## Debye temperatures for a set of crystals of space group C2/m

I run MACE-MPA-0+D3(BJ) calculations in MACE for 17 crystals of space group C2/m, and the table shows the resulting Debye temperatures. The column with the mean atomic mass needs no calculation beyond the formula.

```
crystal     mean atomic mass (u)  elastic Debye temperature (K)
ScIn2Cu3O6                  46.8                          339.5
Ba2Cu2O3                    64.2                          202.8
Sr2TaBiO6                   66.1                          341.1
MgZn6O7                     37.8                          537.5
LiHf2BiO6                   66.9                          242.4
LaSc4InN6                   43.1                          615.4
Ca2TiPtO6                   41.9                          543.2
Y2Sc9GaN12                  34.2                          788.5
CaMg2Hg3O6                  65.5                          260.7
LaMg2TaO6                   46.4                          396.5
Sc2AlAg3O6                  44.7                          439.0
Sc5InN6                     35.3                          791.1
Y2Sc2AlN5                   36.5                          711.2
ScInCu2O4                   43.9                          363.9
Ca2MgHg3O6                  66.9                          226.4
YSc9Ga2N12                  33.4                          781.3
Al4GeO8                     23.7                          761.7
```

- The mean atomic mass and the Debye temperature mostly run against each other. A higher mean atomic mass usually comes with a lower Debye temperature.
- Compare Sc5InN6 with Al4GeO8. The mean atomic mass is 35.3 u for Sc5InN6 and 23.7 u for Al4GeO8. The Debye temperature is 791.1 K and 761.7 K. So Sc5InN6 has the higher mean atomic mass and yet the higher Debye temperature.
- One more counterexample involves Ba2Cu2O3 and Sr2TaBiO6. For Ba2Cu2O3 the mean atomic mass is 64.2 u, and for Sr2TaBiO6 it is 66.1 u, so Sr2TaBiO6 has the higher mean atomic mass, but the Debye temperature of Sr2TaBiO6 (341.1 K) is higher than that of Ba2Cu2O3 (202.8 K).